I ran r2SCAN calculations in VASP on 8 crystals of four elements, and the table below collects their mean nearest-neighbour distance, maximum atomic spin moment and density.

\begin{tabular}{lrrrr}
\hline
crystal & structure & mean nearest-neighbour distance (Å) & max. spin moment of an atom (μB) & density (g/cm³) \\
\hline
Mg3FeSi2O8 & Pmc2\_1 & 1.75 & 3.7 & 3.6 \\
CoCu2SiS4 & I-42m & 2.20 & 2.3 & 4.1 \\
Sr3ZrRuO7 & I4mm & 2.15 & 1.6 & 5.6 \\
FeCu2SnSe4 & I-42m & 2.44 & 3.3 & 5.6 \\
Ba2MnCoO6 & P-3m1 & 2.08 & 2.7 & 6.0 \\
BaCaRu2O6 & I-42m & 2.11 & 1.4 & 6.4 \\
Nb3Ru3CN5 & P4mm & 2.13 & 0.4 & 8.7 \\
AlGaOs4O8 & F-43m & 1.91 & 0.5 & 10.6 \\
\hline
\end{tabular}

Of all entries, Mg3FeSi2O8 shows the largest maximum atomic spin moment, 3.7 μB. At the other end is Nb3Ru3CN5, with 0.4 μB. As a rule, the density is lower where the maximum atomic spin moment is larger, with some exceptions.

FeCu2SnSe4 and CoCu2SiS4 do not fit the tendency. With 3.3 μB against 2.3 μB, FeCu2SnSe4 has the larger maximum atomic spin moment, while its density of 5.6 g/cm³ is higher than the 4.1 g/cm³ of CoCu2SiS4. Averaged over the 3 crystals that contain ruthenium, the maximum atomic spin moment is 1.1 μB, against 2.5 μB for the rest.